**Density of states near the Fermi level, lattice parameter a and density of crystals with the fluorite structure**

The values in the following table are the density of states near the Fermi level, lattice parameter a and density of 10 crystals with the fluorite structure. I obtained them from WC calculations carried out in SIESTA 5.4.2.

```
crystal  DOS within 0.2 eV of the Fermi level (states/eV per atom)   a (Å)  density (g/cm³)
MgH2                                                           0.1  4.7304              1.7
LiAl2                                                          0.4  6.0161              1.9
NiSi2                                                          0.3  5.4158              4.8
VH2                                                            0.5  4.1751              4.8
CoSi2                                                          0.3  5.3365              5.0
LaH2                                                           0.3  5.5950              5.3
NbH2                                                           0.3  4.5306              6.8
SnO2                                                           0.0  5.1409              7.4
LuH2                                                           0.2  4.9517              9.7
PtSn2                                                          0.3  6.5024             10.4
```

I find the largest lattice parameter a for PtSn2 and the smallest for VH2, at 6.5024 Å and 4.1751 Å respectively. The lattice parameter a does not follow the density in any clear way here. Among the crystals that contain hydrogen, 5 in all, the lattice parameter a averages 4.7966 Å. The remaining crystals average 5.6823 Å.